Films that contain zinc, with calculated electron affinity, surface energy, mean nearest-neighbour distance and ionisation energy

Calculations with r2SCAN in VASP gave the electron affinity, surface energy, mean nearest-neighbour distance and ionisation energy of the 10 films that contain zinc listed here.

| crystal | crystal structure | film | electron affinity (eV) | surface energy (J/m²) | mean nearest-neighbour distance (Å) | ionisation energy (eV) |
|---|---|---|---|---|---|---|
| Ta2ZnO6(001) | P4_2/mnm | 9.2 Å | 4.7 | 1.99 | 1.874 | 8.1 |
| Zn2AgBO4(100) | I-42m | 7.1 Å | 5.6 | 1.55 | 1.700 | 6.7 |
| Zn3SO2(110) | Cmc2_1 | 5.1 Å | 4.0 | 0.71 | 1.970 | 6.5 |
| Zn3Se2S(100) | Cmc2_1 | 11.7 Å | 3.5 | 0.39 | 2.356 | 6.2 |
| ZnO(110) | zinc blende | 11.3 Å | 4.6 | 1.16 | 1.934 | 6.1 |
| MgZnO2(010) | Cm | 8.2 Å | 3.2 | 1.38 | 1.920 | 5.8 |
| MgZn2Te3(11-20) | P3m1 | 8.7 Å | 3.1 | 0.32 | 2.630 | 5.7 |
| MgZnCd3Te5(11-20) | R3m | 9.0 Å | 3.5 | 0.28 | 2.727 | 5.7 |
| ZnCdHgTe3(100) | Imm2 | 9.0 Å | 3.9 | 0.23 | 2.705 | 5.3 |
| LaZnSbO(100) | P4/nmm | 8.4 Å | 2.3 | 0.74 | 2.457 | 3.1 |

The electron affinity ranged from 2.3 eV for LaZnSbO(100) to 5.6 eV for Zn2AgBO4(100). The crystals with the higher ionisation energy generally also had the larger electron affinity. An exception was MgZnO2(010): its ionisation energy of 5.8 eV was higher than the 5.3 eV of ZnCdHgTe3(100), yet its electron affinity, 3.2 eV, was smaller than that of ZnCdHgTe3(100), 3.9 eV. Averaged over the 3 crystals that contain magnesium, the electron affinity was 3.3 eV, and over the rest 4.1 eV.